Crystals that contain oxygen and their volume per atom, density and formation energy

The table below holds 15 crystals that contain oxygen. Its columns give the volume per atom, density and formation energy. The values come from calculations with PBEsol in Quantum ESPRESSO. Unlike the other columns, the mean atomic mass is not computed. It is taken from the formula.

| crystal | volume per atom (Å³) | mean atomic mass (u) | density (g/cm³) | formation energy (eV/atom) |
|---|---|---|---|---|
| AlGaCO (P3m1) | 11.9 | 31 | 4.3 | -0.7440 |
| MnO (R-3m) | 10.4 | 35 | 5.7 | -1.2829 |
| La3YFe4O12 (Im-3m) | 10.9 | 46 | 7.0 | -2.4472 |
| LaYAl2O6 (R-3) | 10.5 | 38 | 6.0 | -3.4060 |
| ZrTi3O8 (P-42m) | 10.0 | 30 | 5.0 | -3.1575 |
| Cd2AgH3O (P4/mmm) | 13.0 | 50 | 6.4 | 0.1254 |
| SnO2 (P6_3/mmc) | 28.8 | 50 | 2.9 | -1.2214 |
| Cs3KPb2O6 (Pm) | 21.2 | 79 | 6.2 | -1.2826 |
| BaCaZrHfO6 (Pmmm) | 14.0 | 54 | 6.4 | -3.3478 |
| ScGa2BiO6 (R3) | 11.3 | 49 | 7.2 | -2.1167 |
| NaTi2O4 (spinel) | 11.4 | 26 | 3.8 | -2.8339 |
| HfGeO4 (I4_1md) | 11.0 | 53 | 7.9 | -2.6005 |
| BaZrNbPbO6 (P4_2/mmc) | 13.9 | 62 | 7.5 | -2.7197 |
| HfWO4 (I4_1md) | 11.8 | 71 | 10.0 | -2.6417 |
| MgCr4NiO8 (F-43m) | 10.2 | 30 | 4.9 | -1.8927 |

The highest density in the table is that of HfWO4. The lowest is that of SnO2. The mean atomic mass and the density tend to go together. A higher mean atomic mass mostly comes with a higher density. One exception is SnO2 against MnO. SnO2 has the higher mean atomic mass (50 u against 35 u). Yet its density is lower: 2.9 g/cm³ against 5.7 g/cm³. The atoms of SnO2 are heavier than those of MnO. Yet SnO2 is the less dense of the two. The reason is volume. Each atom of SnO2 takes up 28.8 Å³, against 10.4 Å³ for MnO. Density is mean atomic mass over volume per atom, so the extra room decides. Likewise, compare Cs3KPb2O6 with ScGa2BiO6. The mean atomic mass of Cs3KPb2O6 is 79 u, and that of ScGa2BiO6 is 49 u. The higher mean atomic mass belongs to Cs3KPb2O6. The density of Cs3KPb2O6 is nevertheless lower, with 6.2 g/cm³ against 7.2 g/cm³. Why is Cs3KPb2O6 less dense than ScGa2BiO6? Not because its atoms are lighter, since they are not. The cause is space: 21.2 Å³ per atom in Cs3KPb2O6, 11.3 Å³ in ScGa2BiO6. Density divides mean atomic mass by volume per atom. The larger volume wins.